We calculate the shear modulus, mean nearest-neighbour distance and formation energy of 11 crystals that contain cobalt with MACE-MPA-0, using MACE, and collect the results in the table below.

```
crystal,structure,shear modulus (GPa),mean nearest-neighbour distance (Å),formation energy (eV/atom)
FeCoNi2B4,Pm,112,1.9514,-0.30
MnFeCo2Ni4,Pmm2,94,2.4897,-0.06
VCoSi2,P2_1,90,2.3386,-0.47
Co3Cu2,Immm,81,2.4488,0.09
Co3Cu2Pd,P3m1,79,2.5182,0.11
CoRu2Sn,Heusler,74,2.6676,0.12
Al4CoIr,Cmmm,72,2.4849,-0.55
Co4NiSi10,Immm,71,2.3173,-0.48
Co2NiSn2S2,C2/m,54,2.3186,-0.36
InCo2Ni,Cmmm,53,2.6374,0.26
CoPd2PtGe4,Pm,50,2.4494,-0.40
```

Sorting by mean nearest-neighbour distance does not bring the shear modulus values into any clear order. The table places FeCoNi2B4 at one end of the shear modulus range, with 112 GPa, and CoPd2PtGe4 at the other, with 50 GPa. These results say nothing about whether every crystal here can actually be made. Some exist only on paper.